**Computed minimum optical phonon frequency, lattice parameter a, maximum zone-centre phonon frequency without LO shift and band gap of crystals of space group R-3m that contain nitrogen**

For 6 crystals of space group R-3m that contain nitrogen, we calculated the minimum optical phonon frequency, lattice parameter a, maximum zone-centre phonon frequency without LO shift and band gap with AM05, using SIESTA 5.4.2. The results are collected in the table.

```
crystal	min. optical phonon at Γ (cm⁻¹)	a (Å)	max. phonon at Γ, no LO shift (cm⁻¹)	band gap (eV)
CdGeN2	77	3.643	868.7	0.000
Cd2NF	105	3.457	399.5	0.000
SrZrN2	91	3.358	584.4	0.152
SrHfN2	93	3.327	600.8	0.153
ScInN2	136	3.261	573.1	1.838
YAlN2	176	3.205	617.0	0.550
```

In most cases, the crystals whose lattice parameter a is larger are those whose band gap is smaller. ScInN2 and YAlN2 go against this tendency. The lattice parameter a is 3.261 Å for ScInN2 and 3.205 Å for YAlN2, so it is larger for ScInN2, but the band gap of ScInN2 is larger: 1.838 eV compared with 0.550 eV. Keep in mind that AM05 usually gives band gaps that are smaller than measured.